Calculated density and effective hole mass of crystals that contain selenium

For 19 crystals that contain selenium we give the density and effective hole mass. All values were computed with r2SCAN using VASP.

| crystal | structure | density (g/cm³) | hole mass (mₑ) |
|---|---|---|---|
| YTlSe2 | I4/mcm | 6.21 | 0.512 |
| SrSe | CsCl type | 5.01 | 0.367 |
| Ga2BiSe4 | P4/nnc | 5.64 | 0.819 |
| Cd6Te5Se | P31m | 5.64 | 0.247 |
| Zn4CdTe4Se | R3m | 5.59 | 0.306 |
| Mg2Zn3Se4S | R3m | 4.21 | 0.371 |
| Li2AlGaSe4 | Pc | 3.81 | 0.547 |
| Rb2Pt3Se2S2 | Cmmm | 6.78 | 1.043 |
| SrSeS | Cmme | 3.79 | 0.843 |
| Mg4TeSeS2 | P3m1 | 2.94 | 0.517 |
| Cd12Te2SeS9 | P31m | 5.01 | 0.340 |
| LiGaSe2 | I-42d | 4.17 | 0.491 |
| Ge3TeSeS | P3m1 | 5.25 | 0.368 |
| CdPbSeS | R3m | 7.24 | 0.511 |
| Be3Cd3SeS5 | P3m1 | 4.15 | 0.616 |
| Tl3SeO4F | I4/mcm | 7.64 | 0.873 |
| Rb2Cu2TeSe | P4mm | 5.14 | 0.708 |
| Mg3Se2S | Cmc2_1 | 2.92 | 0.685 |
| Cd5Se4S | R3m | 5.36 | 0.263 |

Rb2Pt3Se2S2 has the largest effective hole mass in the table (1.043 mₑ) and Cd6Te5Se the smallest (0.247 mₑ). Across this table, the effective hole mass gives no clear guide to the density. The 6 crystals that contain cadmium have a mean effective hole mass of 0.381 mₑ. The others average 0.626 mₑ. The effective hole mass hardly differs between YTlSe2 and Mg4TeSeS2 (0.512 mₑ, 0.517 mₑ), while the density does: 6.21 g/cm³ against 2.94 g/cm³.